## Calculated mean nearest-neighbour distance and minimum direct gap of crystals that contain titanium

This table holds calculated mean nearest-neighbour distance and minimum direct gap for 12 crystals that contain titanium. I ran the calculations in Quantum ESPRESSO at the PBEsol level. Unlike the other columns, the mean atomic mass comes from the formula, not from the calculations.

```
crystal	structure	mean nearest-neighbour distance (Å)	mean atomic mass (u)	minimum direct gap (eV)
Ti3Zn2O8	R-3m	1.943	31	2.13
Zr2TiO6	I4/mmm	2.145	36	1.51
Ba2CaTi3O9	Cmm2	2.043	40	2.21
BaCaZrTiO6	P4mm	2.072	41	2.10
NaTi2BiO6	C2/m	1.932	42	2.90
Ti2SiPbO6	P4/mmm	2.092	43	1.58
Zr2HfTiO8	I-4	1.977	45	3.51
HfTiO4	Pmc2_1	1.893	48	3.10
BaTi2PbO6	P4mm	2.066	54	2.15
HfTiCd2O6	R3	2.021	55	2.44
BaSrTiPbO6	F-43m	2.157	58	1.84
TiPb3O5	I4/mcm	2.127	83	1.66
```

I find that a larger mean nearest-neighbour distance usually goes with a smaller minimum direct gap here. One deviation concerns Ba2CaTi3O9 and Ti3Zn2O8: with 2.043 Å against 1.943 Å, Ba2CaTi3O9 has the larger mean nearest-neighbour distance, yet its minimum direct gap, 2.21 eV, is larger than the 2.13 eV of Ti3Zn2O8. Compared with NaTi2BiO6, Zr2HfTiO8 is also out of line. Its mean nearest-neighbour distance is larger (1.977 Å against 1.932 Å), whereas its minimum direct gap is larger (3.51 eV against 2.90 eV).